**A comparison of crystals that contain platinum by density of states near the Fermi level, net spin moment per atom and degree of spin polarisation near the Fermi level**

For this report I calculated the density of states near the Fermi level, net spin moment per atom and degree of spin polarisation near the Fermi level of 11 crystals that contain platinum with PBE, using SIESTA, and the results are collected in the table. The crystal structures used here had already been relaxed with PBEsol. The column with the mean atomic mass only depends on the formula, so it is not a calculated result.

| crystal | mean atomic mass (u) | DOS within 0.2 eV of the Fermi level (states/eV per atom) | net moment per atom (μB) | degree of spin polarisation (%) |
|---|---|---|---|---|
| Ni6Pt (C2/m) | 78.2 | 1.588 | 0.6 | 77 |
| Ni2Pt (P-3m1) | 104.2 | 1.547 | 0.6 | 76 |
| Co2PtIr (I-4m2) | 126.3 | 1.467 | 0.9 | 6 |
| FeNi4Pt (P3m1) | 80.9 | 1.382 | 0.9 | 75 |
| Nb2FePt3 (R-3m) | 137.8 | 1.230 | 0.5 | 11 |
| Fe2Co5Pt3 (P3m1) | 99.2 | 1.107 | 1.5 | 59 |
| Fe3Co2Pt (P-3m1) | 80.1 | 1.015 | 2.1 | 73 |
| Co5Ni4Pt (P3m1) | 72.5 | 1.014 | 1.2 | 68 |
| MnAl2Pt4Ir (R-3m) | 135.2 | 0.573 | 0.5 | 5 |
| Fe7Pt (Cmmm) | 73.2 | 0.491 | 2.3 | 20 |
| Al5CoCuPt2Ir (Pm) | 84.0 | 0.321 | 0.0 | 2 |

The degree of spin polarisation near the Fermi level ranges from 2 % for Al5CoCuPt2Ir to 77 % for Ni6Pt. In general I found that a higher degree of spin polarisation near the Fermi level goes together with a higher density of states near the Fermi level, but not in every case. I noticed at least one case that does not fit. With 73 %, the degree of spin polarisation near the Fermi level of Fe3Co2Pt is higher than the 6 % of Co2PtIr, but the density of states near the Fermi level of Fe3Co2Pt is lower, at 1.015 states/eV per atom against 1.467 states/eV per atom. If I only take the 3 crystals that contain iridium, the mean degree of spin polarisation near the Fermi level is 4 %. The other crystals give a mean of 57 %.